Results for crystals of three elements: net spin moment per atom and formation energy

The table below gives the net spin moment per atom and formation energy of 10 crystals of three elements, all calculated with TM in VASP.

| crystal | structure | net moment per atom (μB) | formation energy (eV/atom) |
|---|---|---|---|
| MgVO3 | Cmcm | 0.200 | -2.59 |
| BaReF6 | R-3m | 0.375 | -2.85 |
| SrReF6 | R-3m | 0.375 | -2.80 |
| RePbF6 | R-3m | 0.375 | -2.20 |
| CaReF6 | R-3m | 0.375 | -2.71 |
| NbCo2Pt | Heusler | 0.668 | -0.15 |
| MnAlCu2 | Heusler | 0.880 | -0.14 |
| MnAlCo2 | Heusler | 1.002 | -0.40 |
| Fe2IrSn | F-43m | 1.319 | -0.10 |
| Fe2CoSn | F-43m | 1.347 | -0.09 |

In most cases a larger net spin moment per atom goes with a higher formation energy, although there are exceptions. The trend breaks down for BaReF6 and MgVO3. Although BaReF6 has the larger net spin moment per atom of the two (0.375 μB and 0.200 μB), its formation energy is lower than that of MgVO3 (-2.85 eV/atom and -2.59 eV/atom).

Going down the group in the series CaReF6 -2.71 eV/atom, SrReF6 -2.80 eV/atom, BaReF6 -2.85 eV/atom, the formation energy falls at every step. If you take the 4 crystals that contain rhenium, their mean formation energy comes to -2.64 eV/atom, against -0.58 eV/atom for the remainder. The formation energy is highest for Fe2CoSn, at -0.09 eV/atom, and lowest for BaReF6, at -2.85 eV/atom.